### Calculated values of band gap, density and effective electron mass for crystals of space group P4/mmm

The following table contains calculated band gap, density and effective electron mass for 8 crystals of space group P4/mmm. The calculations were done with PBEsol in VASP. I derived the mean atomic mass from the chemical formula, not from the calculations.

\begin{tabular}{lrrrr}
\hline
crystal & mean atomic mass (u) & band gap (eV) & density (g/cm³) & electron mass (mₑ) \\
\hline
BaCdF4 & 54.29 & 3.9 & 5.65 & 0.49 \\
Li4BrCl3 & 26.75 & 3.3 & 2.49 & 0.42 \\
Li4BN2Cl & 12.75 & 2.4 & 1.24 & 0.93 \\
Ca2ScSbO6 & 34.29 & 1.6 & 4.47 & 0.36 \\
ScTaGe2O6 & 46.72 & 0.9 & 6.12 & 0.25 \\
Lu2YScO6 & 57.98 & 0.6 & 6.85 & 1.10 \\
CaTaNO2 & 53.41 & 0.4 & 6.97 & 0.36 \\
LuPb2SbO6 & 80.71 & 0.3 & 9.45 & 0.38 \\
\hline
\end{tabular}

As a rule, though with some exceptions, I find a smaller band gap for crystals whose density is higher. This does not hold for BaCdF4 and Li4BN2Cl. Although the density of BaCdF4 is higher (5.65 g/cm³ compared with 1.24 g/cm³), its band gap of 3.9 eV is larger than the 2.4 eV of Li4BN2Cl. BaCdF4 has the largest band gap in the table, at 3.9 eV, while the smallest band gap, 0.3 eV, belongs to LuPb2SbO6.

Calculations of this kind cannot tell whether every crystal listed here can be synthesised, and some are known only as computed structures.